Below are the minimum direct gaps of 9 crystals of three elements. They were calculated with WC. The program was FLEUR. The geometries come from an earlier relaxation with PBEsol, a separate method. The formula of each crystal gives its mean atomic mass. No calculation is involved in that value.

```
crystal,mean atomic mass (u),minimum direct gap (eV)
Li5AgCl6 (P-3m1),30,3.39
Sc3GaN4 (R-3m),33,1.51
ScGaN2 (P3m1),36,2.25
AlInAs2 (R3m),73,0.46
KAlTe2 (I4/mcm),80,1.71
Al2GaSb3 (P3m1),81,0.45
Rb2SnBr6 (Fm-3m),85,1.11
Cd2TeSe (P-4m2),108,0.39
Sr2CaBi2 (P-3m1),127,0.15
```

- The table shows a tendency. The mean atomic mass mostly falls as the minimum direct gap grows.
- Compare ScGaN2 with Sc3GaN4. The minimum direct gap is larger for ScGaN2 (2.25 eV against 1.51 eV). The mean atomic mass is higher for ScGaN2 (36 u against 33 u). This runs against the tendency.
- Among these crystals, the minimum direct gap is largest for Li5AgCl6 (3.39 eV). It is smallest for Sr2CaBi2 (0.15 eV).